Listed below are the change in volume per atom and distance to the site's neighbours of 8 point defects in crystals that contain indium. All values were obtained from PET-OMAD-S calculations in UPET.

```
crystal	crystal structure	defect	change in volume (%)	mean distance to neighbours (Å)
Ga3InN4	P3m1	8.33% Sn	2.2	2.08
In2TeC	R3m	N-doped, cell of 28 atoms	-0.2	2.29
AlGa2InAs2N2	Pmm2	12.5% Hg	1.5	2.36
GaIn5As4P2	Cm	Zn-doped, cell of 24 atoms	-2.1	2.41
In5As4P	R3m	Si-doped, cell of 30 atoms	-0.1	2.56
AlIn3Sb2As2	C2	12.5% Si	-1.4	2.56
Ga3InSb4	Amm2	6.25% Sn	0.1	2.67
AlInSbAs	R3m	14.3% Se	0.4	2.81
```

Ga3InN4 with 8.33% Sn has the largest change in volume per atom of all entries, 2.2 %, while Zn-doped GaIn5As4P2 has the smallest change in volume per atom, -2.1 %. Within this table, the change in volume per atom cannot be inferred from the distance to the site's neighbours. The two show no clear trend.